The table below lists the effective electron mass and mean nearest-neighbour distance of 8 crystals that contain cadmium, all calculated with revPBE in SIESTA.

```
crystal,structure,electron mass (mₑ),mean nearest-neighbour distance (Å)
BeCd2HgSe4,Pm,0.1,2.50
Cd2SeS,Pmn2_1,0.1,2.63
ZnBeCd2Se4,Pm,0.1,2.45
BeCd2HgS4,Pm,0.2,2.36
CaCdSeS,Pmm2,0.2,2.69
CdSi2PbO7,C2,0.4,1.76
HfCdSi2O7,C2,0.5,1.74
CdSnF6,R-3,0.6,2.07
```

On the whole, the mean nearest-neighbour distance and the effective electron mass move in opposite directions: a larger mean nearest-neighbour distance tends to come with a smaller effective electron mass. CaCdSeS and ZnBeCd2Se4 do not follow this. The mean nearest-neighbour distance of CaCdSeS is larger (2.69 Å versus 2.45 Å), but its effective electron mass of 0.2 mₑ is larger than the 0.1 mₑ of ZnBeCd2Se4. Crystals that contain selenium (4 of them) have a mean effective electron mass of 0.1 mₑ, compared with 0.4 mₑ for the others.